## Results for point defects in crystals that contain oxygen: distance to the site's neighbours, maximum atomic spin moment and maximum gap near the Fermi level

Below are distance to the site's neighbours, maximum atomic spin moment and maximum gap near the Fermi level of 17 point defects in crystals that contain oxygen, all computed with HSE06 using the unnamed code.

| crystal | crystal structure | defect | mean distance to neighbours (Å) | max. spin moment of an atom (μB) | max. gap near the Fermi level (eV) |
|---|---|---|---|---|---|
| SiO2 | C2/c | 8.33% Br | 2.559 | 0.14 | 2.82 |
| Li2O | Pnma | As-doped, cell of 48 atoms | 2.397 | 0.36 | 3.75 |
| MgTa2O6 | P4_2/mnm | P-doped, cell of 36 atoms | 2.387 | 0.47 | 1.94 |
| Y2O3 | Ia-3 | Pb-doped, cell of 40 atoms | 2.359 | 0.22 | 2.91 |
| Al4CO4 | Cmc2_1 | 12.5% Pb | 2.297 | 0.37 | 1.57 |
| HfNb3O6 | R-3 | Y-doped, cell of 40 atoms | 2.215 | 0.17 | 1.27 |
| BiSeO | I4/mmm | P-doped, cell of 30 atoms | 2.200 | 0.20 | 0.54 |
| YGaO3 | P6_3cm | P-doped, cell of 30 atoms | 2.166 | 0.30 | 1.53 |
| Nb2O5 | C2/c | Sc-doped, cell of 28 atoms | 2.095 | 0.81 | 2.15 |
| MgAl2O4 | Cmcm | H-doped, cell of 70 atoms | 2.006 | 0.10 | 4.96 |
| LaVO4 | P2_1/c | Hf-doped, cell of 24 atoms | 1.984 | 0.77 | 2.58 |
| TiO2 | Pnma | 6.25% Sb | 1.975 | 0.35 | 2.98 |
| KNbO3 | Amm2 | Ru-doped, cell of 40 atoms | 1.974 | 1.58 | 2.64 |
| Ba2SnO4 | I4/mmm | V-doped, cell of 35 atoms | 1.965 | 0.85 | 3.31 |
| YTaO4 | C2/c | 12.5% Mo | 1.865 | 0.55 | 2.34 |
| Ta2O5 | Cmmm | Fe-doped, cell of 28 atoms | 1.858 | 2.38 | 1.32 |
| HfO2 | P4_2/nmc | 6.25% V | 1.813 | 0.82 | 2.98 |

Of all entries, Fe-doped Ta2O5 has the largest maximum atomic spin moment, at 2.38 μB, and H-doped MgAl2O4 the smallest, at 0.10 μB. A larger distance to the site's neighbours mostly goes with a smaller maximum atomic spin moment. One case against the tendency is As-doped Li2O versus H-doped MgAl2O4: distance to the site's neighbours 2.397 Å against 2.006 Å, but maximum atomic spin moment 0.36 μB against 0.10 μB, so the maximum atomic spin moment of As-doped Li2O is larger. For the 3 entries that contain tantalum, the mean maximum atomic spin moment comes to 1.13 μB, compared with 0.50 μB for the rest. With almost equal distances to the site's neighbours of 1.865 Å and 1.858 Å, YTaO4 with 12.5% Mo and Fe-doped Ta2O5 still differ clearly in maximum atomic spin moment: 0.55 μB against 2.38 μB.